Crystals of space group R-3: density and volume per atom

Below you'll find density and volume per atom of 15 crystals of space group R-3, as calculated with PET-OMAD-S in UPET 0.3.1. The column for mean atomic mass doesn't depend on the calculations at all, only on the formula.

```
crystal,density (g/cm³),mean atomic mass (u),volume per atom (Å³)
ZrTa6,15.405,168.1,18.123
ScCu3Se3,6.301,67.5,17.790
NbAl10Mo,4.087,38.2,15.530
SrHfO3,7.205,62.8,14.479
AgSbO3,6.729,55.5,13.703
CaSnO3,5.158,41.4,13.313
LiAuF6,5.173,39.7,12.757
Ti3Ni4,7.090,54.1,12.661
CaCdC2O6,3.840,27.3,11.785
Zr3SnO8,6.293,43.4,11.442
GaInO3,6.900,46.5,11.193
Mg6WTeO12,4.831,32.5,11.159
Li2MoSnO6,5.133,32.5,10.499
MgNiO3,4.665,26.2,9.325
Li8SnO6,3.429,18.0,8.723
```

In general, a larger volume per atom comes with a higher mean atomic mass in this table. Compare NbAl10Mo with Ti3Ni4: NbAl10Mo has the larger volume per atom, 15.530 Å³ against 12.661 Å³, while its mean atomic mass of 38.2 u is lower than the 54.1 u of Ti3Ni4.

The same thing happens with LiAuF6 and GaInO3. Although LiAuF6 has a larger volume per atom (12.757 Å³ vs. 11.193 Å³), its mean atomic mass is lower, with 39.7 u for LiAuF6 against 46.5 u for GaInO3. For Li8SnO6 the volume per atom is 8.723 Å³, the smallest in the set, whereas ZrTa6 reaches 18.123 Å³, the largest.